Computed mean nearest-neighbour distance, shear modulus and maximum zone-centre phonon frequency without LO shift of crystals of space group Immm

The table lists 15 crystals of space group Immm. For each one it gives the mean nearest-neighbour distance, shear modulus and maximum zone-centre phonon frequency without LO shift. All values were calculated with MACE-MPA-0 in MACE.

```
crystal    mean nearest-neighbour distance (Å)  shear modulus (GPa)  max. phonon at Γ, no LO shift (cm⁻¹)
Zr3HfO8                                 2.1099                89.98                                 728.8
Ta2VC3                                  2.1637               187.72                                 664.5
HfTiTa2O8                               2.0330                76.66                                 663.6
ZrTa4C5                                 2.2361               217.77                                 641.7
Sc2GaN3                                 2.1777               114.19                                 572.1
Sr3Cd2O5                                2.2936                37.20                                 550.6
Zr3V2N5                                 2.1810               109.05                                 542.9
Ti2NbN3                                 2.1117               128.74                                 521.7
LuIn2N3                                 2.3423               100.37                                 493.2
Nb2CuSi2                                2.4481               105.05                                 404.0
Hf2AlSi2                                2.5380                86.86                                 386.7
Zn2BeSe3                                2.5427                42.39                                 245.3
Co2NiCu2                                2.4900                72.33                                 234.8
AgAuBi2                                 2.9416                11.39                                 127.9
In3Au                                   2.9741                 5.47                                 120.7
```

At the top for maximum zone-centre phonon frequency without LO shift stands Zr3HfO8, with 728.8 cm⁻¹. At the bottom stands In3Au, with 120.7 cm⁻¹. The maximum zone-centre phonon frequency without LO shift and the mean nearest-neighbour distance tend to move in opposite directions. Where the maximum zone-centre phonon frequency without LO shift is higher, the mean nearest-neighbour distance is usually smaller. The tendency does not hold for ZrTa4C5 and Ti2NbN3. With 641.7 cm⁻¹ against 521.7 cm⁻¹, ZrTa4C5 has the higher maximum zone-centre phonon frequency without LO shift, but with 2.2361 Å against 2.1117 Å, its mean nearest-neighbour distance is larger. The 3 crystals that contain tantalum have a mean maximum zone-centre phonon frequency without LO shift of 656.6 cm⁻¹. The others average 410.7 cm⁻¹.